Screening results: density of states near the Fermi level, net spin moment per atom and degree of spin polarisation near the Fermi level for crystals that contain manganese

For this screening we calculated the density of states near the Fermi level, net spin moment per atom and degree of spin polarisation near the Fermi level of 11 crystals that contain manganese using revPBE as implemented in GPAW, and the results are collected in the table. The crystal structures were relaxed beforehand with PBE. The mean atomic mass in the table is not a calculated result but follows directly from each formula.

| crystal | structure | DOS within 0.2 eV of the Fermi level (states/eV per atom) | mean atomic mass (u) | net moment per atom (μB) | degree of spin polarisation (%) |
|---|---|---|---|---|---|
| MnS | rock salt | 0.481 | 43 | 2.31 | 0 |
| MnWO4 | Cmmm | 0.283 | 50 | 0.73 | 51 |
| MnMoP2 | P-3m1 | 0.525 | 53 | 0.40 | 0 |
| Mn6GaInC2 | P4/mmm | 0.742 | 54 | 0.98 | 41 |
| Ba2TaMnO6 | P4/mmm | 0.074 | 61 | 0.40 | 97 |
| TiMnPb2O6 | P4/mmm | 0.145 | 61 | 0.30 | 93 |
| Mn6GaPbC2 | P4/mmm | 0.755 | 63 | 0.91 | 39 |
| Mn2NiAuAs2 | R3m | 0.236 | 86 | 1.50 | 69 |
| Mn2NiAuSb2 | R3m | 0.226 | 102 | 1.50 | 58 |
| MnCo2RuPb2 | P-3m1 | 0.552 | 115 | 0.94 | 17 |
| Mn2NiAuBi2 | R3m | 0.226 | 131 | 1.50 | 57 |

The density of states near the Fermi level spans from 0.074 states/eV per atom for Ba2TaMnO6 up to 0.755 states/eV per atom for Mn6GaPbC2. As a rule, though not without exceptions, a crystal with a higher density of states near the Fermi level in this table has a lower degree of spin polarisation near the Fermi level. An exception to this trend shows up with Mn6GaInC2 and MnS. Although Mn6GaInC2 has the higher density of states near the Fermi level of the two (0.742 states/eV per atom against 0.481 states/eV per atom), its degree of spin polarisation near the Fermi level is higher, at 41 % against 0 %. We also see an exception in Mn6GaPbC2 compared with MnMoP2. At 0.755 states/eV per atom, Mn6GaPbC2 has a higher density of states near the Fermi level than MnMoP2 (0.525 states/eV per atom), but a higher degree of spin polarisation near the Fermi level (39 % against 0 %). The mean density of states near the Fermi level is 0.167 states/eV per atom among the 3 crystals that contain oxygen and 0.468 states/eV per atom among the rest. These results don't show which of the crystals can be made in practice, and a few of them exist only on paper.